What follows is a table of mean nearest-neighbour distance and band gap for 10 crystals that contain potassium, all of it calculated with PBE in SIESTA 5.4.2.

| crystal | structure | mean nearest-neighbour distance (Å) | band gap (eV) |
|---|---|---|---|
| KMgF3 | cubic perovskite | 2.20 | 6.83 |
| KClO3 | Pnma | 1.80 | 5.16 |
| K2CO3 | P6_3/mmc | 1.81 | 3.42 |
| KMnF3 | cubic perovskite | 2.28 | 2.69 |
| KLi2AuO2 | I4mm | 2.12 | 2.60 |
| KNa2AgO2 | I4mm | 2.24 | 1.63 |
| K4I2O | I4/mmm | 2.91 | 1.31 |
| K2MgO2 | Immm | 2.31 | 1.13 |
| KLaHf2S6 | P4/mmm | 2.67 | 0.43 |
| KCu4S3 | P4/mmm | 2.47 | 0.00 |

The largest mean nearest-neighbour distance in the table belongs to K4I2O, at 2.91 Å, and the smallest to KClO3, at 1.80 Å. The mean nearest-neighbour distance and the band gap largely move against each other: the larger the one, the smaller the other, as a rule.

The rule does not hold for KMgF3 compared with K2CO3. Its mean nearest-neighbour distance is larger (2.20 Å versus 1.81 Å), but its band gap is larger (6.83 eV versus 3.42 eV). With a mean nearest-neighbour distance of 2.20 Å for KMgF3 and 2.24 Å for KNa2AgO2, the two are nearly alike in that respect. Their band gaps, 6.83 eV and 1.63 eV, are not.

Calculations like these cannot tell us whether all of these crystals can actually be made, and some of them exist only on paper.